**Crystals of space group Cm and their calculated density and volume per atom**

For 17 crystals of space group Cm we calculated the density and volume per atom with r2SCAN in the unnamed plane-wave code, and the table collects the results. The mean atomic mass is just the formula's atomic masses averaged, so it is not an output of the calculations.

```
crystal       mean atomic mass (u)  density (g/cm³)  volume per atom (Å³)
SiC                           20.0            3.159                10.538
ScAlInBP4                     40.2            3.540                18.847
AlGa2In3P6                    58.1            4.202                22.945
Al2SiSnO7                     28.4            4.238                11.139
SiSn                          73.4            4.533                26.885
Si2Ge3Sn                      65.5            4.611                23.577
Ga6PN5                        43.3            5.475                13.127
Ga3In3Sb5As                  103.1            5.552                30.838
TiTaNb2O8                     45.2            5.744                13.073
Y5ScAs3Te3                    91.4            5.760                26.356
LuY2ScO6                      49.4            5.822                14.083
Ga2CuAgTe3Se                  96.6            5.837                27.477
Ge2BiSbTe5                   123.8            6.241                32.931
La3YO6                        60.2            6.355                15.719
Ge2Bi2Te4Se                  128.1            6.501                32.710
Zr4HfTiN6                     56.3            8.065                11.587
Ni3Ag2Sn2                     89.9            8.988                16.608
```

Roughly speaking, the crystals that have the higher mean atomic mass are also the ones with the larger volume per atom, though there are exceptions. Not every pair fits. For Zr4HfTiN6 the mean atomic mass is 56.3 u and for ScAlInBP4 it is 40.2 u, so Zr4HfTiN6 is ahead there. Its volume per atom, however, is smaller: 11.587 Å³ for Zr4HfTiN6, 18.847 Å³ for ScAlInBP4. If we split the table, the 4 crystals that contain tellurium average 29.869 Å³ in volume per atom, and the others average 17.613 Å³.